For 6 crystals of space group Amm2 that contain selenium, the following table gives the band gaps as calculated with mBJ in VASP. The crystal structures had been relaxed beforehand with PBEsol. The mean atomic mass is fixed by the formula, so it is not a calculated result like the rest.

| crystal | mean atomic mass (u) | band gap (eV) |
|---|---|---|
| Cd2SeSO8 | 38.7 | 5.1 |
| Cd4Te2SeS | 102.0 | 1.7 |
| Mg2SeSO8 | 24.0 | 6.0 |
| HgPb3Te3Se | 160.5 | 0.4 |
| HgSn3Te3Se | 127.3 | 0.0 |
| Zn4Te2SeS | 78.5 | 2.2 |

The band gap ranges from 0.0 eV for HgSn3Te3Se up to 6.0 eV for Mg2SeSO8. If you sort the crystals by mean atomic mass, the band gap generally falls as you go, if not at every single step. Not every crystal fits, though. HgPb3Te3Se has a higher mean atomic mass than HgSn3Te3Se (160.5 u against 127.3 u), yet a larger band gap (0.4 eV against 0.0 eV).

Keep in mind that these calculations say nothing about whether every crystal here can be made, and some are known only on paper.